### On the maximum atomic spin moment and density of states near the Fermi level of films that contain cobalt

Calculated values of the maximum atomic spin moment and density of states near the Fermi level are given below for 7 films that contain cobalt. They were obtained with HSE06, using the unnamed plane-wave code. The geometries had been obtained in advance by relaxation with r2SCAN.

```json
[
  {"crystal": "Ta5CoMo4(110)", "crystal structure": "P4/mmm", "film": "6.8 Å", "max. spin moment of an atom (μB)": 1.88, "DOS within 0.2 eV of the Fermi level (states/eV per atom)": 0.658},
  {"crystal": "CoPt3(111)", "crystal structure": "Cu3Au type", "film": "6.6 Å", "max. spin moment of an atom (μB)": 2.60, "DOS within 0.2 eV of the Fermi level (states/eV per atom)": 0.565},
  {"crystal": "CoCuSn4(101)", "crystal structure": "P4/mmm", "film": "3.6 Å", "max. spin moment of an atom (μB)": 2.03, "DOS within 0.2 eV of the Fermi level (states/eV per atom)": 0.464},
  {"crystal": "Al5CoRu4(110)", "crystal structure": "P4/mmm", "film": "4.2 Å", "max. spin moment of an atom (μB)": 1.66, "DOS within 0.2 eV of the Fermi level (states/eV per atom)": 0.393},
  {"crystal": "FeCo4Ni4(001)", "crystal structure": "I4/mmm", "film": "5.2 Å", "max. spin moment of an atom (μB)": 3.42, "DOS within 0.2 eV of the Fermi level (states/eV per atom)": 0.242},
  {"crystal": "TaAlCo2(110)", "crystal structure": "Heusler", "film": "8.3 Å", "max. spin moment of an atom (μB)": 1.53, "DOS within 0.2 eV of the Fermi level (states/eV per atom)": 0.215},
  {"crystal": "Fe2Co3Ge(10-10)", "crystal structure": "P-3m1", "film": "10.3 Å", "max. spin moment of an atom (μB)": 3.42, "DOS within 0.2 eV of the Fermi level (states/eV per atom)": 0.159}
]
```

The values of the density of states near the Fermi level are scattered without apparent order when they are set against the maximum atomic spin moment.